Density, volume per atom and formation energy of crystals of space group Pmn2_1

Below are density, volume per atom and formation energy of 11 crystals of space group Pmn2_1. None of the values is measured. They were computed in the unnamed code with r2SCAN. Unlike the other columns, the mean atomic mass is taken from the formula.

| crystal | density (g/cm³) | mean atomic mass (u) | volume per atom (Å³) | formation energy (eV/atom) |
|---|---|---|---|---|
| In2AsP | 5.15 | 84 | 27.1 | -0.3791 |
| NiPtSi2 | 9.47 | 77 | 13.6 | -0.5694 |
| InNi2As | 8.53 | 77 | 14.9 | -0.2540 |
| HfNiSi2 | 8.75 | 73 | 13.9 | -0.5662 |
| Ga2AsP | 4.75 | 61 | 21.4 | -0.4852 |
| VWO4 | 7.21 | 50 | 11.5 | -2.2487 |
| Ga2PN | 4.98 | 46 | 15.4 | -0.3447 |
| Al2AsP | 3.06 | 40 | 21.7 | -0.6862 |
| MgCu2SiS4 | 3.43 | 38 | 18.6 | -0.8662 |
| FeNiB2 | 7.32 | 34 | 7.7 | -0.2088 |
| ZrTiO4 | 2.97 | 34 | 18.9 | -3.3817 |

No crystal here exceeds NiPtSi2 in density, at 9.47 g/cm³. None falls below ZrTiO4, at 2.97 g/cm³. The trend is negative. A higher density usually comes with a smaller volume per atom. Not every pair fits. For In2AsP, the density is 5.15 g/cm³, higher than the 3.43 g/cm³ of MgCu2SiS4. Its volume per atom of 27.1 Å³ is larger than the 18.6 Å³ of MgCu2SiS4. In2AsP is denser than MgCu2SiS4. This holds despite its larger volume per atom. The mean atomic mass of In2AsP is 84 u. For MgCu2SiS4 it is 38 u. Since density is mean atomic mass divided by volume per atom, this explains the result. Another departure involves NiPtSi2 and FeNiB2. With 9.47 g/cm³, NiPtSi2 exceeds the 7.32 g/cm³ of FeNiB2 in density. The volume per atom of NiPtSi2 still does not follow. At 13.6 Å³, it is larger than the 7.7 Å³ of FeNiB2. NiPtSi2 is the denser crystal. Its volume per atom is larger than that of FeNiB2. The cause is atomic mass. NiPtSi2 averages 77 u per atom, FeNiB2 only 34 u. Density follows from mean atomic mass over volume per atom.